Computed effective electron mass and formation energy for crystals that contain indium

The table lists the effective electron mass and formation energy of 14 crystals that contain indium, calculated with PBEsol in GPAW 26.7.0. The mean atomic mass requires no calculation, as the formula determines it.

| crystal | structure | electron mass (mₑ) | formation energy (eV/atom) | mean atomic mass (u) |
|---|---|---|---|---|
| InCdSbS4 | I-4 | 0.596 | −0.34 | 68.2 |
| AlIn2Cu3O6 | P-3m1 | 0.553 | −1.38 | 45.3 |
| In2CuAgCl8 | P-4 | 0.462 | −0.89 | 57.1 |
| Na2InH4BrO4 | P4/nmm | 0.410 | −1.36 | 25.7 |
| InF3 | ReO3 type | 0.402 | −2.48 | 43.0 |
| MgIn2S4 | spinel | 0.382 | −0.87 | 54.6 |
| Sr2TaInO6 | Fm-3m | 0.361 | −2.71 | 56.7 |
| KInBrCl | P4mm | 0.332 | −1.29 | 67.3 |
| RbInS2 | I-42d | 0.314 | −0.94 | 66.1 |
| GaInCdS4 | Ama2 | 0.196 | −0.64 | 60.7 |
| AlInS3 | C2/m | 0.147 | −0.80 | 47.6 |
| GaIn2P3 | Cmc2_1 | 0.073 | −0.27 | 65.4 |
| Zn2InAgSe4 | I-42m | 0.050 | −0.51 | 83.7 |
| AlGaInAs3 | Cm | 0.040 | −0.31 | 72.7 |

With −0.27 eV/atom, GaIn2P3 shows the highest formation energy. Sr2TaInO6 shows the lowest, with −2.71 eV/atom. Crystals with a higher mean atomic mass tend to have a higher formation energy as well. KInBrCl departs from this trend: its mean atomic mass of 67.3 u exceeds the 47.6 u of AlInS3, yet its formation energy of −1.29 eV/atom is lower than the −0.80 eV/atom of AlInS3. The mean formation energy is −1.82 eV/atom among the 3 crystals that contain oxygen and −0.85 eV/atom among the others. A nearly equal mean atomic mass does not imply a similar formation energy: In2CuAgCl8 and Sr2TaInO6 show 57.1 u and 56.7 u, but −0.89 eV/atom and −2.71 eV/atom.